The following table gives the electron affinity, ionisation energy and minimum direct gap of 15 films that contain lithium. The values are results of r2SCAN calculations carried out in VASP. The structures used here come from an earlier relaxation carried out with PBEsol.

\begin{tabular}{lrrrrr}
\hline
crystal & crystal structure & film & electron affinity (eV) & ionisation energy (eV) & minimum direct gap (eV) \\
\hline
LiSbTe2(100) & P-42\_1m & 7.3 Å & 4.15 & 5.182 & 1.186 \\
Na3Li2Cl5(001) & – & 14 Å, Li at the surface & 1.69 & 7.506 & 5.924 \\
Li3AgHN(001) & – & 10 Å, Ag at the surface & 3.35 & 4.774 & 1.448 \\
LiBiTeSe(100) & Pmn2\_1 & 6.7 Å & 4.33 & 5.038 & 0.875 \\
Li2O(311) & – & 14 Å, Li at the surface & 1.22 & 4.364 & 3.377 \\
Li4BrCl3(010) & C2/m & 3.6 Å & 1.40 & 7.166 & 5.771 \\
LiC(010) & Immm & 12.0 Å & 3.39 & 6.474 & 3.205 \\
NaLiAl2O4(010) & C2/m & 7.1 Å & 1.73 & 5.524 & 3.796 \\
CaLiP(10-10) & P-62m & 18.0 Å & 1.64 & 2.947 & 1.312 \\
Li3Al3Cl2F10(110) & – & 9 Å, Cl at the surface & 2.48 & 8.548 & 6.068 \\
Li4NCl(11-20) & R-3m & 7.2 Å & 1.72 & 3.527 & 1.804 \\
LiHgTe(100) & Pnma & 7.8 Å & 3.98 & 4.943 & 1.053 \\
LiInO2(11-20) & R-3m & 7.9 Å & 3.65 & 5.540 & 2.010 \\
Rb2LiRhCl6(10-10) & P-3m1 & 17.9 Å & 3.49 & 5.559 & 2.091 \\
Li2ZrN2(10-11) & P-3m1 & 10.0 Å & 2.00 & 3.565 & 1.781 \\
\hline
\end{tabular}

- Li3Al3Cl2F10(110) shows the largest minimum direct gap in the table (6.068 eV), LiBiTeSe(100) the smallest (0.875 eV).
- The minimum direct gap and the ionisation energy broadly go together: crystals whose minimum direct gap is larger mostly have a higher ionisation energy.
- The tendency fails for Li4NCl(11-20) relative to LiBiTeSe(100): the minimum direct gap is larger for Li4NCl(11-20) (1.804 eV, as against 0.875 eV), whereas the ionisation energy is lower (3.527 eV, as against 5.038 eV).